**Crystals of three elements and their calculated effective hole mass and minimum direct gap**

The table lists the effective hole mass and minimum direct gap of 19 crystals of three elements. All values were calculated with PBEsol in GPAW.

```
crystal	structure	hole mass (mₑ)	minimum direct gap (eV)
Mg2TiO4	P-3m1	2.51	4.4
Cu3AgO2	R-3m	0.49	0.8
RbGaH4	I-4m2	0.93	3.7
K6ICl5	Cmmm	1.45	4.5
NbInO4	Cmmm	1.92	2.1
OsAsP	Pmn2_1	1.15	1.0
Zr3HfS8	C2/c	0.31	0.8
AlInAs2	P3m1	0.12	0.5
Zr3HfSe8	P1	0.26	0.6
K2SnSe3	P-1	0.78	1.6
LiGaS2	Pmn2_1	1.04	1.5
MgZn2S3	I-4m2	0.44	2.4
Tl2BrF	P4/mmm	0.30	1.2
Si5Ge6Sn	C2	0.12	0.5
Zn5Te4Se	I-4	0.19	1.2
Si3SnO8	Immm	1.33	3.6
Tl3GeF7	P4/mbm	1.14	3.4
TiSiC2	R3m	1.38	1.4
MgBe3Te4	P-43m	0.32	2.2
```

The effective hole mass is almost identical for OsAsP (1.15 mₑ) and Tl3GeF7 (1.14 mₑ). The minimum direct gap, by contrast, is 1.0 eV for OsAsP and 3.4 eV for Tl3GeF7. The data show a tendency for the effective hole mass and the minimum direct gap to move together. A crystal with a larger effective hole mass mostly has a larger minimum direct gap. A counterexample is found in OsAsP and MgBe3Te4. With 1.15 mₑ against 0.32 mₑ, OsAsP has the larger effective hole mass. With 1.0 eV against 2.2 eV, its minimum direct gap is still smaller than that of MgBe3Te4.